With MACE-MPA-0+D3(BJ) in MACE, the mean nearest-neighbour distance and energy above the bulk were calculated for 10 sheets that contain molybdenum, and the table collects the results.

| crystal | form | mean nearest-neighbour distance (Å) | energy above the bulk (J/m²) |
|---|---|---|---|
| WMoTe4 | 3 layers | 2.7114 | 0.56 |
| WMoTeSe3 | single layer | 2.5653 | 0.51 |
| W2Mo2TeSe7 | single layer | 2.5445 | 0.49 |
| MoSe2 | 3 layers | 2.5345 | 0.52 |
| Mo3Te2Se3S | 2 layers | 2.5321 | 0.50 |
| Mo4Se7S | single layer | 2.4939 | 0.50 |
| WMoTeS3 | single layer | 2.4537 | 0.51 |
| WMo2Se3S3 | single layer | 2.4489 | 0.53 |
| Mo3Se2S4 | single layer | 2.4375 | 0.54 |
| W2MoSe2S4 | single layer | 2.4359 | 0.53 |

The mean nearest-neighbour distance ranges from 2.4359 Å for W2MoSe2S4 to 2.7114 Å for WMoTe4. Across these crystals, the mean nearest-neighbour distance gives no clear indication of the energy above the bulk.